### Calculated substitution energy, distance to the site's neighbours and change in volume per atom of gold-doped crystals

Calculations with MACE-MPA-0 in MACE provide the substitution energy, distance to the site's neighbours and change in volume per atom of 11 gold-doped crystals, which are set out in the table below.

```json
[
  {"crystal": "Th3Tl5", "crystal structure": "Cmcm", "defect": "Au-doped, cell of 32 atoms", "substitution energy (eV)": -0.76, "mean distance to neighbours (Å)": 3.26, "change in volume (%)": -0.73},
  {"crystal": "LaAgPbSb", "crystal structure": "P4/nmm", "defect": "Au-doped, cell of 32 atoms", "substitution energy (eV)": -0.45, "mean distance to neighbours (Å)": 3.24, "change in volume (%)": -0.06},
  {"crystal": "Al4Ag3", "crystal structure": "I4/mmm", "defect": "Au-doped, cell of 35 atoms", "substitution energy (eV)": -0.13, "mean distance to neighbours (Å)": 2.94, "change in volume (%)": 0.03},
  {"crystal": "Ta", "crystal structure": "bcc", "defect": "Au-doped, cell of 32 atoms", "substitution energy (eV)": -0.34, "mean distance to neighbours (Å)": 2.89, "change in volume (%)": -0.38},
  {"crystal": "TaAl3", "crystal structure": "Cu3Au type", "defect": "Au-doped, cell of 32 atoms", "substitution energy (eV)": -1.19, "mean distance to neighbours (Å)": 2.86, "change in volume (%)": 0.18},
  {"crystal": "Al2NiPt", "crystal structure": "I4/mmm", "defect": "Au-doped, cell of 32 atoms", "substitution energy (eV)": 1.53, "mean distance to neighbours (Å)": 2.82, "change in volume (%)": 0.66},
  {"crystal": "CuPt", "crystal structure": "R-3m", "defect": "Au-doped, cell of 32 atoms", "substitution energy (eV)": 0.52, "mean distance to neighbours (Å)": 2.73, "change in volume (%)": 0.58},
  {"crystal": "Ni9Sn2Sb", "crystal structure": "P4/mmm", "defect": "Au-doped, cell of 48 atoms", "substitution energy (eV)": 0.83, "mean distance to neighbours (Å)": 2.71, "change in volume (%)": 1.40},
  {"crystal": "Zn2Cd4Se5S", "crystal structure": "P3m1", "defect": "Au-doped, cell of 36 atoms", "substitution energy (eV)": 1.67, "mean distance to neighbours (Å)": 2.66, "change in volume (%)": 0.94},
  {"crystal": "SrCu2As2", "crystal structure": "I4/mmm", "defect": "Au-doped, cell of 25 atoms", "substitution energy (eV)": 0.12, "mean distance to neighbours (Å)": 2.64, "change in volume (%)": 1.89},
  {"crystal": "Pd2Si", "crystal structure": "antifluorite", "defect": "Au-doped, cell of 24 atoms", "substitution energy (eV)": 1.09, "mean distance to neighbours (Å)": 2.53, "change in volume (%)": 0.91}
]
```

Of all the crystals listed, Au-doped Zn2Cd4Se5S shows the highest substitution energy (1.67 eV), while the lowest substitution energy belongs to Au-doped TaAl3 (−1.19 eV). Broadly speaking, the distance to the site's neighbours falls as the substitution energy rises in this set, so that crystals with a higher substitution energy mostly show a smaller distance to the site's neighbours. An exception can be seen in Au-doped Al2NiPt compared with Au-doped SrCu2As2, since Au-doped Al2NiPt has a higher substitution energy (1.53 eV as opposed to 0.12 eV) but a larger distance to the site's neighbours (2.82 Å as opposed to 2.64 Å). The comparison of Au-doped LaAgPbSb with Au-doped TaAl3 gives a further exception. Here the higher substitution energy belongs to Au-doped LaAgPbSb (−0.45 eV, against −1.19 eV for Au-doped TaAl3), while the distance to the site's neighbours of Au-doped LaAgPbSb, at 3.24 Å, is larger than the 2.86 Å found for Au-doped TaAl3. The defect energies are those of neutral defects, with atoms exchanged with the pure elements.